Computed values for crystals of two elements: shear modulus and elastic constant C12

For 10 crystals of two elements I ran PBEsol calculations in the unnamed plane-wave code. The table shows the resulting shear modulus and elastic constant C12.

\begin{tabular}{lrr}
\hline
crystal & shear modulus (GPa) & C12 (GPa) \\
\hline
YBi (rock salt) & 32.53 & 16 \\
Bi2Se3 (P-3m1) & 12.62 & 24 \\
InBi (zinc blende) & 14.39 & 30 \\
In2Au (CdI2 type) & 14.19 & 39 \\
Al5Co (I4/mcm) & 51.82 & 53 \\
RhSb3 (Im-3) & 56.46 & 54 \\
Fe3As (Pm-3n) & 82.64 & 94 \\
Ti3Ru2 (I4/mmm) & 103.28 & 100 \\
V8Pt (I4/mmm) & 70.66 & 152 \\
FeCo3 (Cu3Au type) & 99.25 & 188 \\
\hline
\end{tabular}

Crystals with a higher elastic constant C12 mostly have a higher shear modulus as well, though not in every case. I'd point to In2Au and YBi as one exception. The elastic constant C12 is 39 GPa for In2Au and 16 GPa for YBi, while the shear modulus is 14.19 GPa for In2Au and 32.53 GPa for YBi, so the shear modulus of In2Au is lower despite its higher elastic constant C12. I get a mean shear modulus of 19.85 GPa for the 3 crystals that contain bismuth and 68.33 GPa for all others.